All values in the following table come from PBEsol calculations in VASP 6.6.1 and give the band gap, volume per atom, density and formation energy of 9 crystals of space group C2.

| crystal | band gap (eV) | volume per atom (Å³) | density (g/cm³) | formation energy (eV/atom) |
|---|---|---|---|---|
| Pd5Pt3Mo4 | 0.00 | 14.65 | 14.2 | -0.2575 |
| AgAuSb3 | 0.00 | 24.21 | 9.2 | 0.0697 |
| ZrHf3Si6Ge2 | 0.00 | 16.21 | 8.0 | -0.6060 |
| Cu5Ag3O4 | 0.33 | 14.38 | 6.8 | -0.3049 |
| HfTiO4 | 2.46 | 12.60 | 6.4 | -3.3825 |
| ZnCdCu4Ge2Te8 | 0.00 | 27.36 | 6.1 | -0.1289 |
| InCuH2O2 | 0.00 | 11.38 | 5.2 | -0.7046 |
| NaLiTaNbO6 | 3.91 | 12.91 | 5.1 | -2.6457 |
| Al2In2SbAs3 | 0.46 | 26.85 | 4.9 | -0.2454 |

Of all the crystals in the table, ZnCdCu4Ge2Te8 has the largest volume per atom at 27.36 Å³, while InCuH2O2 has the smallest at 11.38 Å³. Crystals with a higher formation energy mostly have a larger volume per atom as well, although the trend is not strict.

The tendency does not hold for Pd5Pt3Mo4 and ZrHf3Si6Ge2. Although the formation energy of Pd5Pt3Mo4 is higher (-0.2575 eV/atom against -0.6060 eV/atom), its volume per atom is smaller than that of ZrHf3Si6Ge2 (14.65 Å³ against 16.21 Å³). Averaged over the 4 crystals that contain oxygen, the volume per atom is 12.82 Å³, compared with 21.86 Å³ for the rest.